The calculations covered 11 sheets that contain selenium. They were done in VASP 6.6.1 with HSEsol. The table records the electron affinity and ionisation energy for each. A prior relaxation with r2SCAN supplied the crystal structures.

| crystal | electron affinity (eV) | ionisation energy (eV) |
|---|---|---|
| HfSnSe4 | 6.2 | 6.45 |
| ZrSe2 | 5.0 | 6.23 |
| Zr2TeSe2S | 4.9 | 5.57 |
| Zr3HfTe2Se4S2 | 4.9 | 5.55 |
| HfSe2 | 4.8 | 6.18 |
| ZrHf3Te2Se4S2 | 4.8 | 5.51 |
| Hf2TeSe2S | 4.8 | 5.49 |
| BiSbTe2Se | 4.5 | 5.59 |
| Bi2Sb2Te4SeS | 4.5 | 5.60 |
| PtSe2 | 4.3 | 6.20 |
| WSe2 | 3.6 | 5.60 |

HfSnSe4 had the highest ionisation energy in the table, 6.45 eV. Hf2TeSe2S had the lowest, 5.49 eV. In these crystals, the ionisation energy did not follow the electron affinity in any clear way. Among the crystals that contain tellurium, 6 in all, the ionisation energy averaged 5.55 eV. The remaining crystals averaged 6.13 eV.